### Maximum zone-centre phonon frequency without LO shift and Fermi velocity for a set of crystals that contain molybdenum

For this exercise we computed the maximum zone-centre phonon frequency without LO shift and Fermi velocity of 15 crystals that contain molybdenum with HSE06, using the unnamed code, and collected the results in the following table.

| crystal | structure | max. phonon at Γ, no LO shift (cm⁻¹) | mean Fermi velocity (×10⁵ m/s) |
|---|---|---|---|
| Pt2Mo | I4/mmm | 177.36 | 3.2 |
| Pt2WMo | P4/mmm | 227.05 | 5.4 |
| Rh2WMo | P4/mmm | 229.04 | 8.6 |
| Cu2Mo | P6/mmm | 254.65 | 3.9 |
| NbWMo2 | F-43m | 257.65 | 9.3 |
| CoMo | Pmma | 263.86 | 5.4 |
| NbMo3 | Immm | 275.86 | 8.7 |
| NbVMo2 | P4/mmm | 289.27 | 7.2 |
| InMo3 | P4/mmm | 290.71 | 4.2 |
| RuMoGe | P-6m2 | 296.17 | 6.7 |
| RuMo2 | I4/mmm | 297.71 | 5.5 |
| AlCu2Mo | P4/mmm | 301.74 | 8.2 |
| VMo3 | Immm | 303.41 | 8.3 |
| Ti2CuMo | P4/mmm | 303.43 | 4.3 |
| MoP | WC type | 422.51 | 7.9 |

The Fermi velocity ranges from 3.2 ×10⁵ m/s for Pt2Mo up to 9.3 ×10⁵ m/s for NbWMo2. If you compare the maximum zone-centre phonon frequency without LO shift with the Fermi velocity, you will not find a consistent pattern in this table. Although the maximum zone-centre phonon frequency without LO shift of RuMo2 (297.71 cm⁻¹) is close to that of AlCu2Mo (301.74 cm⁻¹), the Fermi velocity is 5.5 ×10⁵ m/s for RuMo2 and 8.2 ×10⁵ m/s for AlCu2Mo. The 3 crystals that contain niobium have a mean Fermi velocity of 8.4 ×10⁵ m/s, while the others average 6.0 ×10⁵ m/s.